For 13 crystals that contain oxygen we have calculated the band gap and effective electron mass with PBEsol, and the runs were done in GPAW 26.7.0. The results are tabulated below. The crystal structures had been relaxed beforehand with LDA.

| crystal | band gap (eV) | electron mass (mₑ) |
|---|---|---|
| WAs2O7 (P2_1/c) | 2.6 | 1.11 |
| ZrHf3O8 (P-4m2) | 4.3 | 0.88 |
| Ta2VSbO10 (Pm) | 0.9 | 0.83 |
| Li2NbBiO6 (R-3) | 1.7 | 0.69 |
| ScInSi2O7 (C2) | 3.8 | 0.53 |
| ScInCu2O4 (C2/m) | 1.2 | 0.51 |
| Ba4ZrSnO8 (C2/m) | 3.4 | 0.50 |
| NaLiTa2O6 (Cmmm) | 2.3 | 0.42 |
| Sr2HfSnO6 (I4/m) | 4.4 | 0.39 |
| GeSnO3 (Amm2) | 1.5 | 0.37 |
| Ge4SN4O (Cm) | 2.7 | 0.29 |
| ScGaIn2O6 (R3) | 2.5 | 0.28 |
| GaInCd3SnO8 (Cm) | 0.3 | 0.13 |

Effective electron mass runs from 0.13 mₑ for GaInCd3SnO8 up to 1.11 mₑ for WAs2O7. No obvious pattern links the band gap of these crystals to their effective electron mass.

Band gaps calculated with PBEsol are usually smaller than measured ones.